The following table reports the mean nearest-neighbour distance, interlayer binding energy and layer spacing of 7 sheets that contain tellurium. All values were computed at the PET-OMat-S+D3(BJ) level with UPET 0.3.1.

```
crystal                          form  mean nearest-neighbour distance (Å)  binding energy of the two layers (J/m²)  layer spacing (Å)
GaTe          turned 180°, Te over Te                               2.5628                                    0.172              9.063
InSbTeSe2        parallel, Te over In                               2.8451                                    0.381              9.659
Al2TeSe          parallel, Se over Al                               2.5529                                    0.270              8.280
ZnSnTe2          parallel, Te over Zn                               2.7117                                    0.373              8.180
MoTeS      parallel, Te over a hollow                               2.5151                                    0.618              6.347
BiAsTeSe2        parallel, Te over Se                               2.8299                                    0.216             10.491
InTe       parallel, Te over a hollow                               2.8230                                    0.307              8.673
```

Of all entries, BiAsTeSe2 shows the largest layer spacing, 10.491 Å, and MoTeS the smallest, 6.347 Å. Crystals with a larger mean nearest-neighbour distance tend to have a larger layer spacing as well. An exception is InSbTeSe2: its mean nearest-neighbour distance (2.8451 Å) is larger than that of BiAsTeSe2 (2.8299 Å), yet its layer spacing (9.659 Å) is smaller than that of BiAsTeSe2 (10.491 Å). Those 3 crystals that contain selenium show a mean layer spacing of 9.477 Å, whereas the others show 8.066 Å.